Crystals of three elements, calculated degree of spin polarisation near the Fermi level and net spin moment per atom

The table below lists the degree of spin polarisation near the Fermi level and net spin moment per atom of 9 crystals of three elements, calculated with WC in Quantum ESPRESSO. The crystal structures were relaxed beforehand with PBE, a different method from the one used for these values. No calculation was needed for the mean atomic mass, which is given by the formula.

```
crystal   structure  degree of spin polarisation (%)  net moment per atom (μB)  mean atomic mass (u)
V6CoCu        P-6m2                                3                     0.116                  53.5
Ti4CrN5        R-3m                                2                     0.208                  31.3
VAlBi        P3_112                               31                     0.213                  95.6
Mn3CoSi4         R3                               19                     0.217                  42.0
FeCoB2       Pmn2_1                               67                     0.285                  34.1
TaVSe4         Cmmm                               70                     0.288                  91.3
MnAl4Au        I422                                9                     0.373                  60.0
MnCoB2       Pmn2_1                               47                     0.491                  33.9
Li2FeTe2      P-4m2                               97                     0.796                  65.0
```

At the top of the range in degree of spin polarisation near the Fermi level sits Li2FeTe2 with 97 %, and at the bottom Ti4CrN5 with 2 %. In most cases, the crystal with the larger net spin moment per atom also has the higher degree of spin polarisation near the Fermi level. An example that does not fit is MnAl4Au, whose net spin moment per atom (0.373 μB) is larger than that of VAlBi (0.213 μB), although its degree of spin polarisation near the Fermi level (9 %) is lower than that of VAlBi (31 %).